For 6 sheets that contain antimony, the mean nearest-neighbour distance, layer spacing and band gap were computed with r2SCAN+rVV10. The program used was the unnamed code. The table summarises the results.

```
crystal,form,mean nearest-neighbour distance (Å),layer spacing (Å),band gap (eV)
MnSb2F12,2 layers,1.91,8.16,2.62
SiSbTe3,4 layers,2.59,7.17,0.83
ScGe2SbS5,"turned 180°, S over S",2.62,16.01,0.00
BiSbSe3,2 layers,2.86,9.74,0.63
Ge2Sb4Te7Se,2 layers,2.94,14.03,0.00
Bi3SbTe6,3 layers,3.06,10.50,0.71
```

There is a general tendency for the layer spacing to be smaller where the band gap is larger. The trend does not hold for MnSb2F12 and SiSbTe3. Although the band gap of MnSb2F12 is larger (2.62 eV compared with 0.83 eV), its layer spacing of 8.16 Å is larger than the 7.17 Å of SiSbTe3.